For 10 crystals of space group R-3 we have calculated the linear thermal expansion coefficient at 300 K and longitudinal speed of sound with PET-OMAD-S, using UPET 0.3.1, and the results are collected in the following table. The mean atomic mass in the table is not a result of the calculations. It follows directly from the formula.

```
crystal   linear thermal expansion at 300 K (×10⁻⁶/K)  mean atomic mass (u)  longitudinal speed of sound (km/s)
MgSiO3                                           6.79                 20.08                               9.815
MgTiO3                                           8.73                 24.03                               8.527
MgGeO3                                           7.38                 28.99                               7.817
CaMgC2O6                                         8.58                 18.44                               7.271
MgSnO3                                           7.71                 38.20                               6.685
ZnGeO3                                           7.22                 37.20                               6.355
NaNbO3                                          14.12                 32.78                               5.556
NaSbO3                                          15.12                 38.55                               5.021
PdPt3As8                                         8.20                107.59                               4.816
Pd2PtTe6                                        13.45                130.39                               3.602
```

The longitudinal speed of sound spans a range from 3.602 km/s for Pd2PtTe6 up to 9.815 km/s for MgSiO3. The mean atomic mass tends to run against the longitudinal speed of sound. Crystals whose longitudinal speed of sound is higher mostly show a lower mean atomic mass, though not in every case. Exceptions exist, and MgTiO3 and CaMgC2O6 provide one. Although MgTiO3 has the higher longitudinal speed of sound of the two, 8.527 km/s against 7.271 km/s, its mean atomic mass of 24.03 u is higher than that of CaMgC2O6, 18.44 u. The same kind of exception appears when MgSnO3 is set beside NaNbO3. Here MgSnO3 has the higher longitudinal speed of sound (6.685 km/s, compared with 5.556 km/s), and yet its mean atomic mass is higher (38.20 u, compared with 32.78 u). It is useful to split the table. The 5 crystals that contain magnesium average 8.023 km/s in longitudinal speed of sound, while the others average 5.070 km/s. Consider the series MgSiO3 9.815 km/s, MgGeO3 7.817 km/s, MgSnO3 6.685 km/s. One element is replaced by the next one down its group, and each time the longitudinal speed of sound decreases.